Computed band gap, electron affinity and ionisation energy for films that contain phosphorus

Below are PBEsol+D3(BJ) values of band gap, electron affinity and ionisation energy for 6 films that contain phosphorus, all calculated with PySCF. All calculations used structures relaxed beforehand with PBEsol.

```
crystal,crystal structure,film,band gap (eV),electron affinity (eV),ionisation energy (eV)
Al3In2P5(11-20),R3m,4.0 Å,2.033,3.821,5.854
InP(110),zinc blende,8.3 Å,1.269,3.980,5.249
Al2In3As2P3(11-20),R3m,8.2 Å,1.243,4.167,5.410
Al2AsP(11-20),R3m,5.9 Å,0.207,5.162,5.368
AlGa2P3(100),I-4m2,5.8 Å,0.327,5.185,5.512
AlP(110),zinc blende,5.8 Å,0.276,5.480,5.756
```

Of all entries, Al3In2P5(11-20) has the largest band gap, at 2.033 eV, and Al2AsP(11-20) the smallest band gap, at 0.207 eV. In most cases, the larger the electron affinity, the smaller the band gap. AlGa2P3(100) runs against this trend: its electron affinity is larger than that of Al2AsP(11-20) (5.185 eV against 5.162 eV), yet its band gap is larger (0.327 eV against 0.207 eV). For the 3 crystals that contain indium, the mean band gap comes to 1.515 eV. The other crystals average 0.270 eV.